## Oxygen vacancies: gap between filled and empty levels, maximum shift of a host atom and outward shift of the neighbours

The table lists the gap between filled and empty levels, maximum shift of a host atom and outward shift of the neighbours of 12 oxygen vacancies. All values were calculated with PBEsol in the unnamed plane-wave code.

| crystal | crystal structure | defect | gap between filled and empty levels (eV) | max. shift of a host atom (Å) | mean outward shift of neighbours (Å) |
|---|---|---|---|---|---|
| ScV2AgO7 | C2 | O vacancy (site 1 of 4), cell of 32 atoms | 1.846 | 1.4 | −0.014 |
| SrCaAu4O8 | I-4 | O vacancy (site 2 of 2), cell of 27 atoms | 1.148 | 0.4 | −0.199 |
| SnO2 | P3_221 | O vacancy, cell of 26 atoms | 1.991 | 0.4 | −0.254 |
| LuGaO3 | C2/m | O vacancy (site 2 of 3), cell of 29 atoms | 2.142 | 0.4 | −0.346 |
| AlGaO3 | R32 | O vacancy (site 1 of 2), cell of 39 atoms | 3.252 | 0.3 | −0.097 |
| Li3AsO4 | Pmn2_1 | O vacancy (site 1 of 3), cell of 31 atoms | 3.428 | 0.3 | −0.210 |
| ScAl3O6 | Cm | O vacancy (next to 3 Al and 1 Sc), cell of 29 atoms | 2.068 | 0.3 | −0.077 |
| Mg6NiO8 | Fm-3m | O vacancy (5-fold site), cell of 59 atoms | 0.118 | 0.2 | 0.071 |
| BaHgO2 | R-3m | O vacancy, cell of 27 atoms | 1.984 | 0.2 | −0.228 |
| NaLiNb2O6 | R3 | O vacancy (4-fold site), cell of 39 atoms | 0.123 | 0.1 | 0.034 |
| Mg3Zn2O5 | R-3m | O vacancy (next to 3 Mg and 3 Zn), cell of 39 atoms | 1.251 | 0.1 | −0.036 |
| ScAlO3 | R3c | O vacancy, cell of 39 atoms | 1.870 | 0.0 | −0.012 |

The O vacancy in Mg6NiO8 has the largest outward shift of the neighbours in the table, 0.071 Å. The O vacancy in LuGaO3 has the smallest outward shift of the neighbours, −0.346 Å. In most cases a larger outward shift of the neighbours goes with a smaller gap between filled and empty levels. This is a tendency, not a law. Not every pair fits. For the O vacancy in AlGaO3 the outward shift of the neighbours is −0.097 Å and the gap between filled and empty levels is 3.252 eV. For the O vacancy in SnO2 they are −0.254 Å and 1.991 eV. The gap between filled and empty levels of the O vacancy in AlGaO3 is larger, although its outward shift of the neighbours is larger.